# Computed maximum atomic spin moment, band gap on the k-point mesh and formation energy for crystals of space group I-42d

For 8 crystals of space group I-42d I have computed the maximum atomic spin moment, band gap on the k-point mesh and formation energy with PBE+U, using VASP 6.6.1. The results are collected in the table below. Gaps under 0.1 eV are given as zero.

| crystal | max. spin moment of an atom (μB) | gap on the k-point mesh (eV) | formation energy (eV/atom) |
|---|---|---|---|
| NiP2F12 | 1.9 | 4.39 | -2.752 |
| V2CdF12 | 0.0 | 3.20 | -2.773 |
| Cs5FeCo2O6 | 4.1 | 1.92 | -1.484 |
| EuGd2S4 | 6.9 | 1.25 | -2.342 |
| La2EuTe4 | 6.7 | 1.21 | -1.884 |
| K5VFe2O6 | 3.6 | 1.18 | -1.708 |
| Rb5VFe2O6 | 3.6 | 1.11 | -1.667 |
| GdGaBi2 | 6.9 | 0.00 | -0.443 |

The highest formation energy in the table belongs to GdGaBi2 and the lowest to V2CdF12. By and large, formation energy and band gap on the k-point mesh run against each other in this table. Consider Cs5FeCo2O6 and La2EuTe4. The formation energy is -1.484 eV/atom for Cs5FeCo2O6 and -1.884 eV/atom for La2EuTe4, so Cs5FeCo2O6 has the higher formation energy. Its band gap on the k-point mesh, however, is larger: 1.92 eV, as against 1.21 eV.